The table below lists the surface energy relative to the bulk and H2, ionisation energy and band gap of 6 films that contain germanium, calculated with PBE in VASP 6.6.1.

```
crystal         crystal structure              film  surface energy against bulk and H2 (J/m²)  ionisation energy (eV)  band gap (eV)
GeSn(0001)                   R-3m  21.5 Å, H-capped                                        0.4                    4.62           0.00
Si4Ge(100)                   C2/m  11.3 Å, H-capped                                        0.3                    4.80           1.15
SiGe5(11-20)                 P3m1   4.0 Å, H-capped                                        0.3                    4.97           1.87
Ge3Sn(11-20)                 P3m1   6.3 Å, H-capped                                        0.3                    4.99           1.65
SiGe(11-20)                  P3m1   4.0 Å, H-capped                                        0.2                    5.04           2.07
SiGeSn2(11-20)               P3m1   4.3 Å, H-capped                                        0.2                    5.33           2.17
```

Among these crystals, the highest ionisation energy belongs to SiGeSn2(11-20), at 5.33 eV, and the lowest to GeSn(0001), at 4.62 eV. Crystals with a higher ionisation energy mostly have a larger band gap as well. For Ge3Sn(11-20) and SiGe5(11-20), the tendency is reversed. Although Ge3Sn(11-20) has the higher ionisation energy (4.99 eV against 4.97 eV), its band gap of 1.65 eV is smaller than that of SiGe5(11-20), 1.87 eV.